Listed here are gap between filled and empty levels and distance to the site's neighbours for 7 carbon-doped crystals that contain germanium. They were obtained from calculations with tblite 0.8.0 at the GFN1-xTB level.

| crystal | crystal structure | defect | gap between filled and empty levels (eV) | mean distance to neighbours (Å) |
|---|---|---|---|---|
| SiGe3 | P3m1 | C-doped, cell of 32 atoms | 0.00 | 2.213 |
| Ge | diamond | C-doped, cell of 32 atoms | 0.00 | 2.170 |
| SiGe7 | Amm2 | C-doped, cell of 32 atoms | 0.00 | 2.151 |
| SiGe | P3m1 | C-doped, cell of 54 atoms | 0.30 | 2.149 |
| Si4Ge5Sn | Cm | C-doped, cell of 30 atoms | 0.34 | 2.073 |
| Si2Ge | Cm | C-doped, cell of 36 atoms | 0.02 | 2.055 |
| Si3Ge | R3m | C-doped, +1.5% biaxial strain in the (0001) plane, cell of 28 atoms | 0.37 | 2.041 |

A larger distance to the site's neighbours mostly goes with a smaller gap between filled and empty levels in this set. A counterexample is C-doped SiGe against C-doped Si2Ge: its distance to the site's neighbours is larger (2.149 Å against 2.055 Å), but its gap between filled and empty levels of 0.30 eV is larger than the 0.02 eV of C-doped Si2Ge. C-doped SiGe7 (distance to the site's neighbours 2.151 Å) and C-doped SiGe (distance to the site's neighbours 2.149 Å) are nearly matched in distance to the site's neighbours. Their gaps between filled and empty levels, 0.00 eV and 0.30 eV, are not.